### Table of volume per atom, Fermi velocity and density of states near the Fermi level for crystals that contain ruthenium

Here we collect calculated volume per atom, Fermi velocity and density of states near the Fermi level for 9 crystals that contain ruthenium. The calculations used AM05 and were run in VASP.

```
crystal           volume per atom (Å³)  mean Fermi velocity (×10⁵ m/s)  DOS within 0.2 eV of the Fermi level (states/eV per atom)
HfRu (CsCl type)                 16.36                            7.32                                                       0.23
Ta2PtRu (I4/mmm)                 15.58                            5.74                                                       0.66
Ta2CuRu (I4/mmm)                 14.90                            4.76                                                       0.71
TaRuWMo (F-43m)                  15.36                            4.04                                                       0.75
TaNbRu2 (P4/mmm)                 15.48                            3.96                                                       0.87
CuRu (CsCl type)                 12.33                            3.95                                                       1.18
FeRu (CsCl type)                 12.27                            4.03                                                       1.32
NiRu (P4/mmm)                    11.80                            3.70                                                       1.35
PtRu (CsCl type)                 14.36                            4.03                                                       1.40
```

Crystals with a larger volume per atom mostly have a lower density of states near the Fermi level, though this is a tendency and not a strict rule. Compare TaNbRu2 with Ta2CuRu. Although TaNbRu2 has the larger volume per atom (15.48 Å³ versus 14.90 Å³), its density of states near the Fermi level of 0.87 states/eV per atom is higher than the 0.71 states/eV per atom of Ta2CuRu. Another exception is found for PtRu and FeRu. With 14.36 Å³, PtRu has a larger volume per atom than FeRu with 12.27 Å³, while the density of states near the Fermi level of PtRu (1.40 states/eV per atom) is higher than that of FeRu (1.32 states/eV per atom). The volume per atom ranges from 11.80 Å³ for NiRu to 16.36 Å³ for HfRu. If we separate out the 4 crystals that contain tantalum, their mean volume per atom comes to 15.33 Å³, against 13.42 Å³ for the rest.